The table holds calculated minimum direct gaps. It covers 13 crystals that contain hafnium. The calculations used LDA in GPAW. The atomic positions and cells were relaxed with PBE before this step. The mean atomic mass is taken directly from the formula.

| crystal | minimum direct gap (eV) | mean atomic mass (u) |
|---|---|---|
| Li8HfO6 (R-3) | 5.474 | 22 |
| HfSi2O6 (C2) | 5.053 | 37 |
| SrHfAl2O6 (Imm2) | 3.936 | 42 |
| Zr2HfGeO8 (P1) | 3.878 | 47 |
| ZrHfO4 (Pmmn) | 4.079 | 56 |
| ZrHfO4 (I-4m2) | 4.131 | 56 |
| Hf3SiO8 (C2/m) | 2.421 | 58 |
| ZrHf3O8 (Amm2) | 4.345 | 63 |
| BaCaHf2O6 (P4mm) | 3.660 | 63 |
| Ba2ZrHfO6 (Fm-3m) | 3.200 | 64 |
| HfInN2F (P-6m2) | 0.545 | 68 |
| HfO2 (Pbca) | 3.811 | 70 |
| HfPbO3 (Amm2) | 2.748 | 87 |

Of all entries, Li8HfO6 has the largest minimum direct gap: 5.474 eV. At the other end is HfInN2F, with 0.545 eV. There is a negative tendency. Where the mean atomic mass is higher, the minimum direct gap is mostly smaller. Not every pair fits. For ZrHf3O8 the mean atomic mass is 63 u and the minimum direct gap is 4.345 eV. For Zr2HfGeO8 they are 47 u and 3.878 eV. The minimum direct gap of ZrHf3O8 is larger, although its mean atomic mass is higher.